For 17 crystals that contain tin, the mean nearest-neighbour distance and density were calculated with PET-OMAD-S using UPET 0.3.1, and the results are gathered in the following table. It should be kept in mind that the mean atomic mass is determined by the formula and is not an outcome of the calculations.

| crystal | structure | mean nearest-neighbour distance (Å) | density (g/cm³) | mean atomic mass (u) |
|---|---|---|---|---|
| Ta3Sn | P6_3/mmc | 2.841 | 14.94 | 165 |
| SnPb2Te2Se | P-3m1 | 3.099 | 7.76 | 145 |
| In4Sn | C2/m | 3.298 | 7.45 | 116 |
| LiAuSn | P6_3/mmc | 2.793 | 9.49 | 108 |
| CuAg3Sn2 | Immm | 2.757 | 9.20 | 104 |
| Sc4GeSnTe8 | C222 | 2.872 | 5.71 | 99 |
| Zr5Sn3Se | P6_3/mcm | 2.834 | 7.85 | 99 |
| Zn4SnTe4Se | R3m | 2.694 | 6.51 | 97 |
| CdCu2SnTeSe3 | Cm | 2.467 | 5.93 | 90 |
| Si2Sn | I-4m2 | 2.485 | 3.97 | 58 |
| Si3Sn2C | Imm2 | 2.301 | 4.54 | 56 |
| HfSn3O8 | Pmmm | 2.186 | 8.43 | 55 |
| SnO2 | P2_1/c | 1.988 | 6.01 | 50 |
| TiSnO3 | cubic perovskite | 2.110 | 6.02 | 43 |
| SiSn3O8 | C2/m | 1.901 | 6.46 | 43 |
| Si7Sn | R3 | 2.384 | 3.42 | 39 |
| GeSnC14 | P-4m2 | 1.662 | 4.97 | 22 |

Of all the crystals listed, In4Sn shows the largest mean nearest-neighbour distance (3.298 Å), while the smallest mean nearest-neighbour distance belongs to GeSnC14 (1.662 Å). There is a general tendency for the mean atomic mass to increase along with the mean nearest-neighbour distance: a larger mean nearest-neighbour distance usually goes together with a higher mean atomic mass.

An exception can be seen in Si7Sn compared with SnO2, since Si7Sn has a larger mean nearest-neighbour distance (2.384 Å as opposed to 1.988 Å) but a lower mean atomic mass (39 u as opposed to 50 u). Likewise, Sc4GeSnTe8 has a larger mean nearest-neighbour distance than LiAuSn, with 2.872 Å as opposed to 2.793 Å, but its mean atomic mass is lower: 99 u for Sc4GeSnTe8 and 108 u for LiAuSn.